The table lists 14 crystals that contain arsenic with their band gaps, calculated with PBE0 in VASP 6.6.1. Relaxation of the structures had been done with PBEsol in advance. The mean atomic mass requires no calculation beyond the formula.

```
crystal            band gap (eV)  mean atomic mass (u)
Cu3AsS3 (R3c)               2.57                  51.7
Ga2AsP (P-4m2)              2.57                  61.3
Ga3In3Sb2As4 (Cm)           0.96                  91.4
Al4SbAs2P (Aem2)            2.39                  51.3
RuAsP (Pmn2_1)              1.66                  69.0
Al5As4P (R3m)               2.77                  46.6
In6Sb3AsP2 (Pmm2)           1.12                  99.3
Al2In3As5 (Imm2)            1.91                  77.3
ZnAs2 (I4_122)              1.86                  71.7
In6SbAs5 (P3m1)             0.56                  98.8
Al2In5As6P (Imm2)           1.53                  79.2
Al6Sb2As3P (C2)             2.36                  55.1
AlGaIn3As5 (Cm)             1.56                  81.6
In4SbAs3 (P3m1)             0.59                 100.7
```

Crystals with a larger band gap mostly have a lower mean atomic mass. An exception is Al2In3As5: its band gap is larger than that of RuAsP (1.91 eV against 1.66 eV), yet its mean atomic mass is higher (77.3 u against 69.0 u). Band gap: maximum for Al5As4P (2.77 eV), minimum for In6SbAs5 (0.56 eV). Split by whether they contain indium, the crystals give mean band gaps of 1.18 eV (7 crystals) and 2.31 eV (the rest).